For this exercise we calculated the band gap, minimum optical phonon frequency and maximum zone-centre phonon frequency without LO shift of 13 crystals that contain indium with r2SCAN, using the unnamed plane-wave code, and collected the results in the table.

```
crystal             band gap (eV)  min. optical phonon at Γ (cm⁻¹)  max. phonon at Γ, no LO shift (cm⁻¹)
La5In3 (P6_3/mcm)           0.000                           -44.36                                   124
LaIn3 (Cu3Au type)          0.000                            67.60                                   142
LiIn3 (Cu3Au type)          0.000                            61.51                                   217
Ga2InAs3 (P3m1)             0.292                            46.34                                   258
Ti2InGe (P6_3/mmc)          0.000                            67.91                                   303
CuInS2 (P-4m2)              0.324                            66.39                                   306
In6SbAs2P3 (P31m)           0.271                            44.49                                   310
GaInCu2S4 (I-4)             0.794                            75.90                                   341
Ga2InP3 (I-4m2)             1.617                            77.34                                   364
AlGaIn2AsP3 (Pmm2)          1.471                            67.86                                   394
AlIn2Sb2P (P3m1)            0.000                            35.37                                   412
Ga3In2N5 (R3m)              0.529                            58.94                                   717
Al3InN4 (Amm2)              2.424                           136.58                                   752
```

Among the crystals that contain aluminium, 3 in number, the band gap averages 1.298 eV. The other crystals average 0.383 eV. Compare the maximum zone-centre phonon frequency without LO shift with the band gap: where one is higher, the other is usually larger too. AlIn2Sb2P and CuInS2 go against this. The maximum zone-centre phonon frequency without LO shift is higher for AlIn2Sb2P (412 cm⁻¹) than for CuInS2 (306 cm⁻¹), whereas the band gap of AlIn2Sb2P, 0.000 eV, is smaller than that of CuInS2, 0.324 eV. Another case that goes against the trend involves Ga3In2N5 and Ga2InP3. Although the maximum zone-centre phonon frequency without LO shift of Ga3In2N5 (717 cm⁻¹) is higher than that of Ga2InP3 (364 cm⁻¹), the band gap of Ga3In2N5 (0.529 eV) is smaller than that of Ga2InP3 (1.617 eV). The phonon frequencies listed here include negative numbers. These should be read as imaginary frequencies, which mean that this form of the structure is not stable. Whether all of these crystals can be made is not something these calculations can show, and some of them exist only on paper.